# Calculated values of net spin moments per atom, crystals of space group P4/mmm

Values of net spin moments per atom were calculated for 11 crystals of space group P4/mmm using PBE in GPAW and are tabulated here. The calculations use geometries relaxed earlier with PBEsol. Mean atomic masses are taken from the chemical formulas, not from the calculations.

| crystal | net moment per atom (μB) | mean atomic mass (u) |
|---|---|---|
| La2AlRuO6 | 0.00 | 50.19 |
| NbZn2Fe | 0.61 | 69.88 |
| FeNiPt2 | 1.17 | 126.17 |
| Fe6NiPt | 2.12 | 73.61 |
| MnAl | 0.00 | 40.96 |
| VAl2Fe4W | 0.09 | 64.02 |
| Sr2TaRuO6 | 0.08 | 55.33 |
| FePd6Pt | 0.59 | 111.18 |
| Sr2IrSnO6 | 0.04 | 58.22 |
| Ni6PdPt | 0.60 | 81.71 |
| LaMnAl2 | 0.33 | 61.95 |

Splitting the table, the 3 crystals that contain nickel give a mean net spin moment per atom of 1.30 μB and the others a mean of 0.22 μB. In general, a larger net spin moment per atom goes with a higher mean atomic mass in this table. The tendency does not hold for NbZn2Fe and FePd6Pt. Although NbZn2Fe has a larger net spin moment per atom (0.61 μB against 0.59 μB), its mean atomic mass is lower (69.88 u against 111.18 u).